**Calculated volume per atom and transverse speed of sound of crystals that contain selenium**

For 6 crystals that contain selenium, the table gives the volume per atom and transverse speed of sound. These are calculated values, obtained with vdW-DF-cx in SIESTA 5.4.2. The mean atomic mass is fixed by the composition, so it is given here without any calculation.

| crystal | volume per atom (Å³) | transverse speed of sound (km/s) | mean atomic mass (u) |
|---|---|---|---|
| OsSnSe (Pmn2_1) | 20.1 | 2.796 | 129.3 |
| MgZn4Se2S3 (R3m) | 22.1 | 2.401 | 54.0 |
| SeS (C2) | 22.5 | 2.171 | 55.5 |
| InSe (NiAs type) | 25.8 | 1.992 | 96.9 |
| Sn2PbSe2S (P3m1) | 27.1 | 2.190 | 105.8 |
| PbSe (rock salt) | 29.4 | 1.903 | 143.1 |

If we compare two crystals, the one with the higher transverse speed of sound will in most cases have the smaller volume per atom. One exception: Sn2PbSe2S has a higher transverse speed of sound than SeS (2.190 km/s against 2.171 km/s), while its volume per atom is larger (27.1 Å³ against 22.5 Å³).